Band gap and elastic constant C33 for a set of crystals that contain zinc

Below are the band gap and elastic constant C33 for 8 crystals that contain zinc, calculated with PBEsol as implemented in VASP. The band gaps from PBEsol are generally smaller than what is measured.

\begin{tabular}{lrr}
\hline
crystal & band gap (eV) & C33 (GPa) \\
\hline
Zn2HgTe3 (P6\_3mc) & 0.25 & 90.6 \\
Zn2CdBr4F2 (I4/mmm) & 1.43 & 118.5 \\
ZnCu2SiS4 (I-4) & 1.63 & 121.6 \\
ZnSe (R3m) & 1.26 & 123.6 \\
Zn4SeS3 (P3m1) & 1.56 & 140.1 \\
Zn2SeS (R-3m) & 0.00 & 152.9 \\
LuZnAgP2 (P3m1) & 0.36 & 155.6 \\
MgTiZnSnO6 (R3) & 2.74 & 222.7 \\
\hline
\end{tabular}

The elastic constant C33 does not follow the band gap in any clear way in this set. Of all the entries, MgTiZnSnO6 shows the largest band gap (2.74 eV) and Zn2SeS the smallest (0.00 eV).